Each of the 20 films that contain carbon in the table was calculated with PBE in Quantum ESPRESSO, and the columns give the work function, mean nearest-neighbour distance and density of states near the Fermi level that came out.

\begin{tabular}{lrrrrr}
\hline
crystal & crystal structure & film & work function (eV) & mean nearest-neighbour distance (Å) & DOS within 0.2 eV of the Fermi level (states/eV per atom) \\
\hline
ScBeBC2(110) & – & 9 Å, Be at the surface & 5.500 & 1.687 & 0.43 \\
VC(001) & rock salt & 16.6 Å & 4.244 & 2.032 & 0.57 \\
NbC(110) & zinc blende & 5.1 Å & 3.913 & 2.037 & 0.56 \\
Ti2CN(11-20) & P-3m1 & 9.0 Å & 3.406 & 2.054 & 0.61 \\
Nb2CO(10-10) & R-3m & 4.6 Å & 4.309 & 2.061 & 0.68 \\
Hf3CN2(10-10) & P-3m1 & 5.6 Å & 3.873 & 2.078 & 0.50 \\
TiNbCN(11-20) & R3m & 9.3 Å & 3.568 & 2.088 & 0.37 \\
NbMoCN(11-20) & P6\_3mc & 7.3 Å & 3.865 & 2.107 & 0.67 \\
Zr2CO(10-10) & R-3m & 5.7 Å & 3.815 & 2.126 & 0.59 \\
Ta2VC3(001) & Immm & 14.0 Å & 3.949 & 2.135 & 0.57 \\
Zr3Ti2VC6(010) & C2/m & 14.3 Å & 3.265 & 2.142 & 0.31 \\
ZrHf2CN2(10-10) & P-3m1 & 8.4 Å & 3.815 & 2.142 & 0.33 \\
ZrTiC2(001) & – & 9 Å, Zr at the surface & 3.548 & 2.153 & 0.21 \\
ZrTaCN(11-20) & P3m1 & 9.4 Å & 3.671 & 2.156 & 0.43 \\
Ta2NbC3(001) & – & 13 Å, Nb at the surface & 3.589 & 2.187 & 0.30 \\
Ti2Ru2SiC(001) & – & 7 Å, C at the surface & 3.155 & 2.187 & 0.70 \\
Hf3Nb2C5(001) & – & 12 Å, Nb at the surface & 3.702 & 2.193 & 0.17 \\
ZrInCN(110) & – & 9 Å, In at the surface & 3.530 & 2.212 & 0.21 \\
Hf2CN(100) & C2/m & 14.6 Å & 3.221 & 2.231 & 0.25 \\
ZrHfCN(110) & P4/mmm & 6.9 Å & 2.899 & 2.252 & 0.28 \\
\hline
\end{tabular}

The work function spans the range from 2.899 eV for ZrHfCN(110) to 5.500 eV for ScBeBC2(110). Crystals with a larger mean nearest-neighbour distance tend to have a smaller work function, though this is not a strict rule. The tendency does not hold for ZrHf2CN2(10-10) and Ti2CN(11-20). The mean nearest-neighbour distance of ZrHf2CN2(10-10) is larger, 2.142 Å compared with 2.054 Å, but its work function, 3.815 eV, is larger than that of Ti2CN(11-20), 3.406 eV.